For 9 crystals that contain manganese, the formation energy and density of states near the Fermi level were calculated in VASP at the r2SCAN level and are listed below. The mean atomic mass is not a calculated result. It follows directly from the formula.

| crystal | structure | formation energy (eV/atom) | mean atomic mass (u) | DOS within 0.2 eV of the Fermi level (states/eV per atom) |
|---|---|---|---|---|
| La2MnAlSe6 | Fm-3m | −1.310 | 83.36 | 0.221 |
| SrMnAgAs2 | I-4m2 | −0.687 | 80.05 | 0.257 |
| SrMnCuAs2 | I-4m2 | −0.768 | 71.19 | 0.228 |
| MnCr3GaSn | P4mm | 0.346 | 66.56 | 0.794 |
| MnNi | P4/mmm | −0.221 | 56.82 | 0.488 |
| MnFe3 | C2/m | 0.687 | 55.62 | 1.653 |
| MnFe | CsCl type | 0.250 | 55.39 | 0.879 |
| Mn4AsC2Cl | P-6m2 | −0.196 | 44.27 | 0.346 |
| Mn4Al3 | I4/mmm | 0.016 | 42.96 | 0.778 |

Crystals with a higher formation energy mostly have a higher density of states near the Fermi level as well, though not in every case. One exception: MnCr3GaSn has the higher formation energy (0.346 eV/atom against 0.250 eV/atom for MnFe), yet its density of states near the Fermi level (0.794 states/eV per atom) is lower than that of MnFe (0.879 states/eV per atom).